Calculated elastic constant C12, elastic constant C13 and mean nearest-neighbour distance for crystals of two elements

Here we look at 11 crystals of two elements. Their elastic constant C12, elastic constant C13 and mean nearest-neighbour distance were calculated with MACE-MPA-0 in MACE 0.3.16 and are given in the table.

| crystal | C12 (GPa) | C13 (GPa) | mean nearest-neighbour distance (Å) |
|---|---|---|---|
| Ti3Ru2 (I4/mmm) | 93.6 | 109.2 | 2.65 |
| AuBi4 (P4/nbm) | 51.4 | 45.5 | 3.06 |
| Ge3C (P-6m2) | 28.9 | 38.8 | 2.13 |
| Ta2Ni3 (P4/nmm) | 159.4 | 129.0 | 2.60 |
| NbNi4 (I4/m) | 153.8 | 172.1 | 2.52 |
| Si3Pb (P-4m2) | 31.3 | 46.9 | 2.47 |
| InN (wurtzite) | 87.9 | 69.5 | 2.19 |
| LuAl3 (P6_3/mmc) | 54.1 | 65.5 | 2.82 |
| Mo2N (P-31m) | 229.1 | 247.2 | 2.10 |
| Al2S3 (R-3c) | 73.8 | 57.3 | 2.39 |
| Bi5Sb3 (R3m) | 23.2 | 26.6 | 3.03 |

Crystals with a higher elastic constant C13 mostly have a higher elastic constant C12 as well. Not every pair fits. NbNi4 has an elastic constant C13 of 172.1 GPa and Ta2Ni3 one of 129.0 GPa, so the elastic constant C13 of NbNi4 is higher, but the elastic constant C12 of NbNi4 is lower: 153.8 GPa, compared with 159.4 GPa for Ta2Ni3. The elastic constant C13 spans from 26.6 GPa for Bi5Sb3 to 247.2 GPa for Mo2N.